### Crystals that contain nickel compared by density and Fermi velocity

The values of density and Fermi velocity in this table are calculated, not measured. They come from PBEsol runs in VASP 6.6.1 for 12 crystals that contain nickel.

| crystal | structure | density (g/cm³) | mean Fermi velocity (×10⁵ m/s) |
|---|---|---|---|
| Ni2NCl | P-4m2 | 5.6 | 1.5 |
| InCo2Ni | I4/mmm | 9.7 | 2.2 |
| ZnInCdNi | P4mm | 8.9 | 7.6 |
| NiCu | P-3m1 | 9.4 | 2.6 |
| NiAg | P3m1 | 10.1 | 2.5 |
| CoNi | NiAs type | 9.4 | 3.2 |
| NiSn | CsCl type | 9.4 | 6.1 |
| In2NiAu | P3m1 | 10.7 | 5.6 |
| Fe2CoNi | R-3m | 8.9 | 2.3 |
| NiS | zinc blende | 4.9 | 5.3 |
| Y2NiIr | Heusler | 9.4 | 5.9 |
| NiPtRu2 | P4/mmm | 14.4 | 3.0 |

These data show no clear trend of density with Fermi velocity. The density ranges from 4.9 g/cm³ for NiS to 14.4 g/cm³ for NiPtRu2.